For 7 single layers, we calculated the ionisation energy, band gap and electron affinity with RPBE+D3 in GPAW 26.7.0, and the results are collected below. Before these calculations, all structures had been relaxed using PBEsol.

```
crystal  ionisation energy (eV)  band gap (eV)  electron affinity (eV)
In2Se3                     6.08           0.53                    5.55
Sb2Se3                     5.28           0.61                    4.67
KBiCl4                     7.30           2.80                    4.50
NaBiCl4                    7.40           2.93                    4.47
AgBiCl4                    6.10           1.77                    4.33
As2Se3                     5.07           1.41                    3.66
As2Te3                     4.34           0.76                    3.58
```

There is a general tendency here: where the ionisation energy is higher, the band gap is usually larger as well. One exception is In2Se3 against As2Se3: In2Se3 has the higher ionisation energy (6.08 eV against 5.07 eV), yet its band gap is smaller, at 0.53 eV compared with 1.41 eV. The ionisation energy of In2Se3 and of AgBiCl4 is nearly identical, at 6.08 eV and 6.10 eV, yet the band gap is 0.53 eV for In2Se3 and 1.77 eV for AgBiCl4.